# Table of volume per atom and elastic constant C44 for crystals that contain barium

This entry covers 9 crystals that contain barium. Their volume per atom and elastic constant C44 were calculated with PET-MAD-S 1.6, using UPET 0.3.1.

```json
[
  {"crystal": "Ba3HfSn2O9 (P-3m1)", "volume per atom (Å³)": 14.258, "C44 (GPa)": 107.5},
  {"crystal": "BaCaW2O8 (I-4)", "volume per atom (Å³)": 14.903, "C44 (GPa)": 27.5},
  {"crystal": "Ba2TiO4 (I4/mmm)", "volume per atom (Å³)": 15.257, "C44 (GPa)": 48.4},
  {"crystal": "Ba2ZrPbO6 (P4/mmm)", "volume per atom (Å³)": 15.347, "C44 (GPa)": 76.5},
  {"crystal": "BaGaAgF6 (P312)", "volume per atom (Å³)": 16.992, "C44 (GPa)": 24.9},
  {"crystal": "BaSrH4 (P4/mmm)", "volume per atom (Å³)": 18.606, "C44 (GPa)": 31.3},
  {"crystal": "BaLaAg4 (F-43m)", "volume per atom (Å³)": 24.194, "C44 (GPa)": 17.9},
  {"crystal": "BaLi4P2 (I4_1/amd)", "volume per atom (Å³)": 25.208, "C44 (GPa)": 8.3},
  {"crystal": "BaAlPb (P-6m2)", "volume per atom (Å³)": 33.823, "C44 (GPa)": 24.4}
]
```

The largest volume per atom here is 33.823 Å³, for BaAlPb. The smallest is 14.258 Å³, for Ba3HfSn2O9. Sorting by elastic constant C44 roughly sorts by volume per atom in the opposite direction. The match is not exact. Ba2ZrPbO6 has a higher elastic constant C44 than BaCaW2O8, at 76.5 GPa against 27.5 GPa. Yet its volume per atom is larger, at 15.347 Å³ against 14.903 Å³. Split the table into the 4 crystals that contain oxygen and the rest. The mean volume per atom is 14.941 Å³ for the first group and 23.765 Å³ for the second.